## Computed mean nearest-neighbour distance, effective electron mass, minimum direct gap and density for crystals of four elements

We calculated the mean nearest-neighbour distance, effective electron mass, minimum direct gap and density of 9 crystals of four elements with LAK, using VASP, and collect the results here.

| crystal | structure | mean nearest-neighbour distance (Å) | electron mass (mₑ) | minimum direct gap (eV) | density (g/cm³) |
|---|---|---|---|---|---|
| Hf2SiGeO8 | I-4m2 | 1.759 | 0.6 | 5.74 | 7.19 |
| LaYAl2O6 | Imm2 | 1.997 | 0.8 | 4.77 | 5.83 |
| SrTaSbO6 | F-43m | 2.062 | 0.4 | 3.86 | 6.55 |
| La2ScGaO6 | Fm-3m | 2.139 | 0.6 | 3.65 | 6.32 |
| Sr2MgTeO6 | Fm-3m | 2.111 | 0.4 | 3.58 | 5.59 |
| K2GeSnCl6 | Pm | 2.591 | 2.2 | 3.50 | 2.69 |
| SiGeSn2O8 | Imm2 | 1.862 | 0.3 | 2.71 | 6.14 |
| SrCaAsI | Pmm2 | 2.962 | 0.3 | 1.48 | 3.02 |
| InAgSeS | I2_12_12_1 | 2.571 | 0.1 | 0.95 | 4.99 |

- On the whole, a larger minimum direct gap goes with a higher density, but not in every case.
- One exception is LaYAl2O6, with a minimum direct gap of 4.77 eV and a density of 5.83 g/cm³, compared with La2ScGaO6, with a minimum direct gap of 3.65 eV and a density of 6.32 g/cm³. Its minimum direct gap is larger, but its density is lower.
- The mean minimum direct gap is 4.05 eV for the 6 crystals that contain oxygen and 1.98 eV for all others.
- In this table, Hf2SiGeO8 has the largest minimum direct gap, at 5.74 eV, and InAgSeS the smallest, at 0.95 eV.